### Density of states near the Fermi level and work function of films with (100) faces

This page lists the density of states near the Fermi level and work function of 14 films with (100) faces. I calculated all values with r2SCAN in VASP. The crystal structures were relaxed with LDA before these calculations.

```
crystal,crystal structure,film,DOS within 0.2 eV of the Fermi level (states/eV per atom),work function (eV)
VO2(100),P4_2/mnm,9.1 Å,0.646,5.7
PdPt(100),P4/nmm,5.5 Å,1.831,5.2
Pd4S(100),P-42_1c,7.6 Å,0.552,4.9
Co4Ru3(100),C2/m,4.1 Å,2.084,4.8
NbMoAs2(100),Imm2,8.3 Å,0.786,4.4
W3Mo2(100),C2/m,19.2 Å,0.611,4.4
InPd2As(100),Pmn2_1,3.5 Å,0.589,4.4
TiTaAl4(100),P2/m,18.1 Å,0.391,4.2
TiWO4(100),I-4m2,5.8 Å,0.296,4.1
ZrHf3N4(100),Imm2,6.2 Å,0.530,4.1
Al8Co3(100),C2/m,8.0 Å,0.398,3.9
Nb2W3Mo2(100),C2/m,4.9 Å,1.230,3.9
Al2GaAsN2(100),I-4m2,10.1 Å,0.100,3.6
Ta5VC6(100),C2/m,13.2 Å,0.289,3.5
```

Density of states near the Fermi level ranges from 0.100 states/eV per atom for Al2GaAsN2(100) up to 2.084 states/eV per atom for Co4Ru3(100). On the whole, work function rises with density of states near the Fermi level in this table, with some exceptions. Nb2W3Mo2(100) does not fit the trend. Compared with Pd4S(100), its density of states near the Fermi level is higher (1.230 states/eV per atom against 0.552 states/eV per atom), while its work function is smaller (3.9 eV against 4.9 eV). Co4Ru3(100) and VO2(100) likewise do not fit. Of the two, Co4Ru3(100) has the higher density of states near the Fermi level, 2.084 states/eV per atom as opposed to 0.646 states/eV per atom, yet I get a work function of 4.8 eV for Co4Ru3(100), which is smaller than the 5.7 eV of VO2(100).